## Density of states near the Fermi level and work function of films that contain copper

The density of states near the Fermi level and work function of 8 films that contain copper were calculated with RPBE, using GPAW, and are collected in the table. Structural relaxation preceded the calculations and was carried out with PBEsol.

```
crystal,crystal structure,film,DOS within 0.2 eV of the Fermi level (states/eV per atom),work function (eV)
HfTiCu2Ge2(100),I4mm,5.5 Å,0.779,3.9
CoCu(10-10),NiAs type,6.4 Å,0.883,3.9
Co3CuAg2(11-20),–,"8 Å, Cu at the surface",0.952,4.1
ZrCuSi2(100),P4/nmm,7.4 Å,0.543,4.2
AlCuAg(11-20),P3m1,4.2 Å,0.537,4.3
ZrCuSiAs(100),P4/nmm,7.3 Å,0.504,4.4
Cu2AsBr(11-20),P3m1,8.9 Å,0.531,4.5
CuIr2(101),I4/mcm,5.3 Å,1.204,4.9
```

In this set, work function and density of states near the Fermi level do not appear to be related in any clear way.